**Sheets that contain tellurium, computed band gap and electron affinity**

Below are the band gap and electron affinity of 10 sheets that contain tellurium, each obtained from an SCAN calculation in VASP. Before these calculations, each structure was relaxed with PBEsol.

| crystal | band gap (eV) | electron affinity (eV) |
|---|---|---|
| BiSbTe3 | 0.9 | 4.362 |
| GeBi2Te4 | 1.1 | 4.149 |
| SnTe | 0.6 | 3.345 |
| WMoTe4 | 1.3 | 3.591 |
| GaIn5Te5Se | 1.5 | 4.173 |
| MnBi2Te4 | 0.8 | 4.059 |
| GaIn5Te4Se2 | 1.9 | 3.777 |
| W2MoTe6 | 1.3 | 3.575 |
| Bi3SbTe6 | 1.0 | 4.377 |
| BiSb3Te6 | 0.8 | 4.320 |

The band gap and the electron affinity show no consistent connection here. For GaIn5Te4Se2 the band gap is 1.9 eV, the largest band gap listed. For SnTe it is 0.6 eV, the smallest band gap listed. The 5 crystals that contain bismuth have a mean band gap of 0.9 eV, the others one of 1.3 eV.